# Crystals that contain lithium: band gap and maximum atomic spin moment

For 11 crystals that contain lithium, we calculated the band gap and maximum atomic spin moment with HSE06, using the unnamed code. The results are collected in the table that follows. Before these calculations, each structure was relaxed with another method, PBEsol. Only the mean atomic mass does not come from the calculations, since it is determined by the formula.

| crystal | structure | band gap (eV) | max. spin moment of an atom (μB) | mean atomic mass (u) |
|---|---|---|---|---|
| LiMn2FeO6 | R3 | 3.180 | 3.899 | 26.9 |
| LiDySe2 | R-3m | 0.000 | 4.883 | 81.8 |
| LiVI2F | P2/m | 2.870 | 2.143 | 66.1 |
| LiVF3 | P6_3/mmc | 2.528 | 2.263 | 23.0 |
| LiMn2O3 | C2/c | 0.000 | 4.079 | 27.5 |
| Li12Mn4SO11 | Amm2 | 1.531 | 3.154 | 18.3 |
| Li2CoCl4 | Cmmm | 3.886 | 2.656 | 30.7 |
| Li2MnN2 | P-3m1 | 2.150 | 2.803 | 19.4 |
| NaLiCr2F8 | Immm | 5.061 | 2.392 | 23.8 |
| LiCrSO | P3m1 | 2.425 | 2.556 | 26.7 |
| LiGdSe2 | R-3m | 1.798 | 7.003 | 80.5 |

There is a general tendency in the table for a larger band gap to go along with a smaller maximum atomic spin moment. One exception is LiMn2FeO6. Its band gap of 3.180 eV is larger than the 2.425 eV of LiCrSO, but its maximum atomic spin moment, at 3.899 μB, is larger than that of LiCrSO, at 2.556 μB. A further exception appears with Li2CoCl4 and LiVF3. The band gap of Li2CoCl4 is larger, at 3.886 eV compared with 2.528 eV for LiVF3, but its maximum atomic spin moment, 2.656 μB, is larger than that of LiVF3, which is 2.263 μB.